## Table of band gaps across crystals that contain oxygen

The following table gives calculated band gaps for 14 crystals that contain oxygen. The calculations used v2-sregTM and were carried out in VASP. Before these calculations, all structures had been relaxed with r2SCAN. Note for newcomers: the mean atomic mass column comes from the chemical formula, not from the calculations.

```
crystal     structure  mean atomic mass (u)  band gap (eV)
SiO2         P4_12_12                 20.03           5.67
Mg3ZnSi2O8       R-3m                 23.03           4.01
VO2            rutile                 27.65           0.00
Ti2N2O         I4/mmm                 27.95           0.86
CaPd4O8          R-3m                 45.67           0.00
La2MnGaO6         R-3                 49.85           0.00
BaCaSn2O6      P4/mmm                 51.08           1.74
YO          rock salt                 52.45           0.00
Ta2MoO8          Cmm2                 53.26           1.39
SrHfO3            R-3                 62.82           4.59
IrO2           rutile                 74.74           0.00
Ba2TaBiO6         R-3                 76.06           2.64
BaTa2PbO6      P4/mmm                 80.24           0.00
Ba3PtO4        I4/mmm                 83.88           1.87
```

Knowing the band gap of a crystal in this set does not tell you much about its mean atomic mass.